Listed below are the formation energy and mean nearest-neighbour distance of 11 crystals that contain lead. The values were calculated with VASP at the PBE level. The values of the mean atomic mass are derived from the composition alone and are not results of the calculations.

| crystal | structure | mean atomic mass (u) | formation energy (eV/atom) | mean nearest-neighbour distance (Å) |
|---|---|---|---|---|
| BaTi2PbO6 | P4/mmm | 54 | -2.691 | 2.1635 |
| Li8GePbO8 | Amm2 | 26 | -1.817 | 1.9092 |
| WPbO5 | Pc | 67 | -1.501 | 1.9302 |
| Pb4Bi2O9 | P-3m1 | 93 | -0.907 | 2.2725 |
| Zn3PbS4 | R3m | 66 | -0.642 | 2.4185 |
| Pb4Te3Se | Pm-3m | 161 | -0.427 | 3.2457 |
| Au2PbSb2 | Cmcm | 169 | 0.156 | 2.6618 |
| Ge3Pb | P6_3mc | 106 | 0.193 | 2.5640 |
| Ru4SiPb3 | R3 | 132 | 0.344 | 2.5295 |
| SiPb3 | R3m | 162 | 0.389 | 2.8011 |
| HfSnPbC | P3m1 | 129 | 0.741 | 2.4721 |

A larger mean nearest-neighbour distance is generally accompanied by a higher mean atomic mass, although the trend is not strict. This tendency is not followed by Pb4Te3Se and Au2PbSb2. Although the mean nearest-neighbour distance of Pb4Te3Se is larger (3.2457 Å against 2.6618 Å), its mean atomic mass of 161 u is lower than the 169 u of Au2PbSb2. The mean nearest-neighbour distances range from 1.9092 Å for Li8GePbO8 to 3.2457 Å for Pb4Te3Se.